**Calculated formation energy and mean nearest-neighbour distance of crystals that contain zinc**

We calculate formation energy and mean nearest-neighbour distance for 17 crystals that contain zinc with PET-MAD-S 1.6, using UPET, and list them below. Unlike the other values, the mean atomic mass follows directly from the formula.

```
crystal      structure  formation energy (eV/atom)  mean atomic mass (u)  mean nearest-neighbour distance (Å)
ZnPb2H6         I4/mmm                       0.372                 53.98                                 2.05
LiZnPS4            I-4                      −0.829                 33.08                                 2.15
ZnSiCl6             P3                      −1.125                 38.27                                 2.21
SrZnNF          P4/nmm                      −1.793                 46.50                                 2.27
ZnAu2GeS4        I-42m                      −0.307                 82.52                                 2.34
Zn4CdS5          I-4m2                      −0.976                 53.42                                 2.36
MgZn3CdS5          R3m                      −1.090                 49.32                                 2.36
Zn5Se2S3           R3m                      −0.950                 58.10                                 2.36
Zn2SeS           F-43m                      −0.935                 60.45                                 2.37
ZnSiSbAs           R3m                      −0.137                 72.54                                 2.42
Zn3AlGa4          Imm2                       0.054                 62.75                                 2.44
ZnCdSe2             Cm                      −0.799                 83.93                                 2.51
Zn5CdTe3Se3       P31m                      −0.701                 88.25                                 2.53
Zn3Hg3Te5Se       P3m1                      −0.397                126.24                                 2.68
HgZnTe2          P-4m2                      −0.396                130.29                                 2.70
Rb3KZnP2           R3m                      −0.509                 60.40                                 2.88
Zr2TiZn         P4/mmm                      −0.125                 73.92                                 2.93
```

At the top in mean nearest-neighbour distance stands Zr2TiZn with 2.93 Å, at the bottom ZnPb2H6 with 2.05 Å. Sorting by mean atomic mass roughly sorts by mean nearest-neighbour distance too: the higher the mean atomic mass, the larger the mean nearest-neighbour distance, on the whole. Compare ZnAu2GeS4 with Rb3KZnP2: the mean atomic mass of ZnAu2GeS4 is higher at 82.52 u (against 60.40 u), but its mean nearest-neighbour distance of 2.34 Å is smaller than the 2.88 Å of Rb3KZnP2. The mean atomic mass hardly separates ZnSiSbAs (72.54 u) from Zr2TiZn (73.92 u), yet the mean nearest-neighbour distance does: 2.42 Å for the first, 2.93 Å for the second.